### The substitution energy and distance to the site's neighbours of point defects in crystals that contain nitrogen

Below, 18 point defects in crystals that contain nitrogen are compared by their substitution energy and distance to the site's neighbours, each calculated with PBEsol as implemented in Quantum ESPRESSO 7.5.

```
crystal     crystal structure                                                            defect  substitution energy (eV)  mean distance to neighbours (Å)
ScInN2                   P2/m                                         S-doped, cell of 24 atoms                     1.614                             2.46
Al2Ga3InN6               P3m1                                        Hg-doped, cell of 48 atoms                     4.674                             2.20
Zr3Hf2NbN6               P2/m                                         S-doped, cell of 24 atoms                     2.474                             2.46
Nb2WCN2                  P3m1                                         S-doped, cell of 24 atoms                     1.992                             2.33
ScAlGa2N4               P-42m                                        Pb-doped, cell of 32 atoms                     3.592                             2.29
HfTiN2                 P4/mmm  H-doped, +2% biaxial strain in the (001) plane, cell of 32 atoms                     3.120                             2.23
WN                    WC type                                        Nb-doped, cell of 36 atoms                    −2.336                             2.20
LiZnN            half-Heusler                                        Mg-doped, cell of 48 atoms                     1.292                             2.10
TiN                 rock salt                                        Al-doped, cell of 32 atoms                     1.698                             2.04
Sc3ZrN4                 Pm-3m                                         C-doped, cell of 32 atoms                     3.193                             2.25
Si3Ge3N8                   Pm                                         C-doped, cell of 28 atoms                     3.619                             1.86
Ti2N                 P4_2/mnm                                         O-doped, cell of 24 atoms                    −1.393                             2.07
InN                  wurtzite                                        Cd-doped, cell of 36 atoms                     2.227                             2.23
Y2Sc3N5                  Immm                                         O-doped, cell of 30 atoms                    −3.252                             2.34
GaIn3N4                  P3m1                                         O-doped, cell of 32 atoms                    −2.234                             2.20
Zr4HfC2N3                 R3m                                         F-doped, cell of 30 atoms                    −2.797                             2.47
YN                  rock salt                                         S-doped, cell of 32 atoms                    −0.074                             2.59
Ge3N4                  P6_3/m                                         O-doped, cell of 28 atoms                    −0.430                             1.93
```

We find no consistent pattern linking the distance to the site's neighbours to the substitution energy in this table.

Each defect is treated as neutral, and its energy is for atoms exchanged with the pure elements.